Crystals of space group P-4m2: bulk modulus and elastic constant C44

The following table gives calculated values for the bulk modulus and elastic constant C44 of 17 crystals of space group P-4m2. All values come from r2SCAN calculations performed in VASP 6.6.1.

```
crystal     bulk modulus (GPa)  C44 (GPa)
CsYCdN2                     43       2.19
Hg4Te3Se                    42      18.59
HgCdSe2                     51      21.33
GaInBi2                     39      24.31
AgGaS2                      69      26.53
Gd2O3                      111      27.95
In4Sb3P                     48      31.38
SiSn3                       52      38.87
AlInAs2                     67      46.58
Al3CuAs2S2                  82      50.17
GaBSb2                      72      59.85
GaBAs2                     100      86.08
Ga2PN                      127      90.53
Si7C                       111      92.81
GaBP2                      120     107.35
B2AsP                      156     175.25
GaBN2                      268     212.64
```

- A higher bulk modulus is usually accompanied by a higher elastic constant C44 in this table.
- Not every crystal fits. Gd2O3 has a higher bulk modulus than GaBSb2 (111 GPa against 72 GPa), but a lower elastic constant C44 (27.95 GPa against 59.85 GPa).
- Splitting the table into the 5 crystals that contain boron and the remainder gives mean bulk moduli of 143 GPa and 70 GPa, respectively.